Minimum direct gap and effective hole mass in single layers

This table covers 8 single layers. Its columns hold the minimum direct gap and effective hole mass, which we obtain from PBE calculations in GPAW. The structures come from an earlier relaxation with PBEsol.

| crystal | minimum direct gap (eV) | hole mass (mₑ) |
|---|---|---|
| W2Se3S | 1.69 | 0.45 |
| GaIn2Sb3Se9 | 0.97 | 0.39 |
| Mo2Se3S | 1.58 | 0.65 |
| Ge5SnSe3S3 | 1.15 | 0.17 |
| Ge5SnSe3O3 | 1.79 | 0.73 |
| In2Bi2Te5Se | 0.63 | 0.24 |
| Sc2Bi2Te5Se | 1.12 | 0.29 |
| GaIn2Sb3S9 | 1.30 | 0.53 |

The minimum direct gap is largest for Ge5SnSe3O3 and smallest for In2Bi2Te5Se: 1.79 eV against 0.63 eV. Crystals with a larger minimum direct gap mostly have a larger effective hole mass as well. Compare Ge5SnSe3S3 and GaIn2Sb3Se9. The minimum direct gap of Ge5SnSe3S3 is larger, 1.15 eV against 0.97 eV, but its effective hole mass is smaller: 0.17 mₑ against 0.39 mₑ. If we take the 3 crystals that contain indium, their minimum direct gap averages 0.97 eV. The rest average 1.47 eV.